Point defects in crystals that contain lithium: calculated distance to the site's neighbours and change in volume per atom

Below are 11 point defects in crystals that contain lithium. For each one, UPET calculations at the PET-OMat-S level give the distance to the site's neighbours and change in volume per atom shown.

```json
[
  {"crystal": "Li4PbSe2I2", "crystal structure": "P4/mmm", "defect": "25% S", "mean distance to neighbours (Å)": 2.603, "change in volume (%)": -8.048},
  {"crystal": "NaLiSc2Te4", "crystal structure": "P4/mmm", "defect": "25% Br", "mean distance to neighbours (Å)": 2.954, "change in volume (%)": -3.177},
  {"crystal": "LiH", "crystal structure": "R-3m", "defect": "Mn-doped, −2.4% biaxial strain in the (111) plane, cell of 32 atoms", "mean distance to neighbours (Å)": 1.743, "change in volume (%)": -1.172},
  {"crystal": "NaLiNb2O6", "crystal structure": "R3", "defect": "Hf-doped, cell of 40 atoms", "mean distance to neighbours (Å)": 2.034, "change in volume (%)": 0.589},
  {"crystal": "Li3SbS3", "crystal structure": "R-3", "defect": "Si-doped, cell of 28 atoms", "mean distance to neighbours (Å)": 2.166, "change in volume (%)": 1.157},
  {"crystal": "Li2MnF5", "crystal structure": "C2/c", "defect": "Ti-doped, cell of 32 atoms", "mean distance to neighbours (Å)": 1.885, "change in volume (%)": 1.670},
  {"crystal": "LiNiO2", "crystal structure": "I4_1/amd", "defect": "25% Ge", "mean distance to neighbours (Å)": 1.931, "change in volume (%)": 1.795},
  {"crystal": "LiZn", "crystal structure": "Fd-3m", "defect": "Pb-doped, cell of 32 atoms", "mean distance to neighbours (Å)": 2.825, "change in volume (%)": 3.173},
  {"crystal": "LiTi2O4", "crystal structure": "spinel", "defect": "12.5% B", "mean distance to neighbours (Å)": 2.116, "change in volume (%)": 3.569},
  {"crystal": "Li6BrClO2", "crystal structure": "P4/mmm", "defect": "Mn-doped, cell of 30 atoms", "mean distance to neighbours (Å)": 2.007, "change in volume (%)": 3.586},
  {"crystal": "Li2ZnCdP2", "crystal structure": "P-4m2", "defect": "12.5% Sn", "mean distance to neighbours (Å)": 2.713, "change in volume (%)": 4.227}
]
```

The distance to the site's neighbours ranges from 1.743 Å for Mn-doped LiH up to 2.954 Å for NaLiSc2Te4 with 25% Br. Knowing the distance to the site's neighbours of a crystal here tells you little about its change in volume per atom. If you average the distance to the site's neighbours over the 4 crystals that contain oxygen, you get 2.022 Å. For the remaining crystals you get 2.413 Å.